**Results for point defects in crystals that contain tin: distance to the site's neighbours and change in volume per atom**

The table that follows gives calculated values of distance to the site's neighbours and change in volume per atom for 9 point defects in crystals that contain tin. All calculations were run in GPAW with PBEsol.

\begin{tabular}{lrrrr}
\hline
crystal & crystal structure & defect & mean distance to neighbours (Å) & change in volume (\%) \\
\hline
GeSnTeSe & R3m & 25\% I & 3.085 & 3.85 \\
Ag3Au3Sn2 & P-6m2 & 16.7\% Bi & 3.044 & 1.64 \\
Ti2HgSn & Pmmm & 25\% Bi & 2.999 & 1.62 \\
Cs2SnI6 & Fm-3m & In-doped, cell of 36 atoms & 2.908 & -0.15 \\
Sn2TeSe & R-3m & 14.3\% As & 2.890 & -0.32 \\
SiGe5Sn2 & P3m1 & 25\% In & 2.594 & -0.20 \\
Si3Ge4Sn & Pmm2 & 8.33\% In & 2.564 & 1.65 \\
Si2Ge3Sn & Imm2 & V-doped, cell of 30 atoms & 2.456 & -2.05 \\
Si2GeSn & Pmm2 & 25\% B, +1.5\% biaxial strain in the (001) plane & 2.144 & -5.70 \\
\hline
\end{tabular}

A larger change in volume per atom generally goes along with a larger distance to the site's neighbours in this table. A comparison of Si3Ge4Sn with 8.33% In with In-doped Cs2SnI6 runs the other way. With 1.65 % against -0.15 %, the change in volume per atom of Si3Ge4Sn with 8.33% In is larger, while its distance to the site's neighbours, 2.564 Å against 2.908 Å, is smaller.

Averaged over the 4 crystals that contain silicon, the change in volume per atom is -1.57 %, whereas the others average 1.33 %. Within this set, GeSnTeSe with 25% I shows the largest change in volume per atom and Si2GeSn with 25% B the smallest.